Calculated values of band gaps, crystals that contain silicon

The following 7 crystals that contain silicon were calculated with HLE17 in VASP. The table gives their band gaps. The crystal structures were relaxed with r2SCAN before these calculations. Unlike the other columns, the mean atomic mass follows from the formula alone.

```
crystal                    mean atomic mass (u)  band gap (eV)
Ti2VMoSi4 (Pmm2)                           44.4           0.00
SiSn (P-6m2)                               73.4           0.36
Si4SnC5 (P3m1)                             29.1           1.36
ZnSiP2 (P-4m2)                             38.9           1.41
SiC (P6_3mc)                               20.0           3.09
SrSiO3 (cubic perovskite)                  32.7           3.15
SiO2 (C222_1)                              20.0           7.05
```

The largest and smallest values of band gap are found for SiO2 (7.05 eV) and Ti2VMoSi4 (0.00 eV) respectively. As a rule, the mean atomic mass falls as the band gap rises, although individual crystals deviate. Compare SiSn and Ti2VMoSi4: the band gap is 0.36 eV for SiSn and 0.00 eV for Ti2VMoSi4, so SiSn has the larger band gap. Its mean atomic mass is nevertheless higher, at 73.4 u against 44.4 u.